**Results for crystals that contain mercury: density, volume per atom and formation energy**

We computed density, volume per atom and formation energy with PBEsol in VASP for 11 crystals that contain mercury, and the table gives the results.

| crystal | density (g/cm³) | volume per atom (Å³) | formation energy (eV/atom) |
|---|---|---|---|
| CsHgBr3 (cubic perovskite) | 5.59 | 34.1 | −1.1384 |
| In2HgS4 (spinel) | 5.76 | 23.0 | −0.5051 |
| CdHgSeS (R3m) | 6.56 | 26.8 | −0.3701 |
| HgPb5Se2S4 (P-6m2) | 6.70 | 31.5 | −0.3515 |
| Al2HgTe4 (P-42m) | 5.72 | 31.7 | −0.3252 |
| Hg6Sn2TeSe7 (Pm) | 9.14 | 24.1 | −0.2205 |
| Hg4TeSe2S (Cm) | 8.10 | 28.7 | −0.0978 |
| HgSiSe (P2_1/m) | 7.75 | 22.0 | −0.0137 |
| HgTe (NiAs type) | 9.88 | 27.6 | −0.0012 |
| GaHg2 (P-62m) | 11.88 | 21.9 | 0.0488 |
| CdHg5Sb4 (P-42m) | 8.65 | 30.8 | 0.2041 |

Of all entries, CdHg5Sb4 has the highest formation energy, at 0.2041 eV/atom, and CsHgBr3 the lowest, at −1.1384 eV/atom. On the whole, the formation energy follows the density: a crystal with a higher density usually has a higher formation energy. Look at CdHgSeS and Al2HgTe4 to see that the rule is not strict: CdHgSeS has a higher density (6.56 g/cm³ against 5.72 g/cm³), but a lower formation energy (−0.3701 eV/atom against −0.3252 eV/atom). The same thing happens with Hg6Sn2TeSe7 and HgSiSe. Here Hg6Sn2TeSe7 has the higher density, 9.14 g/cm³ against 7.75 g/cm³, yet its formation energy is lower: −0.2205 eV/atom for Hg6Sn2TeSe7 and −0.0137 eV/atom for HgSiSe.